Calculations with PBE+D3(BJ) in GPAW give the mean nearest-neighbour distance, density and density of states near the Fermi level of the 7 crystals that contain thallium listed in the table below. The mean atomic mass in the table is not a result of the calculations. It follows directly from the formula.

| crystal | structure | mean nearest-neighbour distance (Å) | density (g/cm³) | mean atomic mass (u) | DOS within 0.2 eV of the Fermi level (states/eV per atom) |
|---|---|---|---|---|---|
| VTlP2Br2 | P-6m2 | 2.666 | 5.732 | 79.5 | 0.5 |
| InTlTe3 | R3m | 2.996 | 7.720 | 140.4 | 0.5 |
| Tl2BiSb | P4/mmm | 3.338 | 10.468 | 184.9 | 0.5 |
| LuTlCu2 | Heusler | 2.822 | 12.159 | 126.6 | 0.3 |
| ScTl2AsP2 | P-6m2 | 2.611 | 5.863 | 98.4 | 0.3 |
| GaTlTeSe | P-3m1 | 2.659 | 6.721 | 120.2 | 0.1 |
| GaTlTeSe | R3m | 2.659 | 6.755 | 120.2 | 0.1 |

Of all the crystals in the table, Tl2BiSb has the largest mean nearest-neighbour distance, 3.338 Å, and ScTl2AsP2 the smallest, 2.611 Å. Crystals with a higher mean atomic mass tend to have a larger mean nearest-neighbour distance as well, though the rule is not without exceptions. GaTlTeSe (P-3m1) is an exception: its mean atomic mass is higher than that of VTlP2Br2 (120.2 u against 79.5 u), yet its mean nearest-neighbour distance is smaller, 2.659 Å against 2.666 Å.